What follows are the calculated volume per atom and Drude plasma energy of 9 crystals of space group Pmma. The method was PBEsol, and the program was GPAW.

| crystal | volume per atom (Å³) | Drude plasma energy (eV) |
|---|---|---|
| MgCd | 20.34 | 6.87 |
| PtMo | 14.87 | 5.13 |
| AgAu | 16.94 | 7.99 |
| AlCu | 13.07 | 5.85 |
| IrW | 14.70 | 6.68 |
| CuAu | 14.41 | 8.46 |
| ZnAu | 15.39 | 9.49 |
| ZnCu | 12.37 | 9.43 |
| TiCu | 13.73 | 4.82 |

Knowing the Drude plasma energy of a crystal here says little about its volume per atom. MgCd has the largest volume per atom in the table. The smallest belongs to ZnCu. Among the crystals, 4 contain copper. Their mean volume per atom is 13.39 Å³, compared with 16.45 Å³ for the others.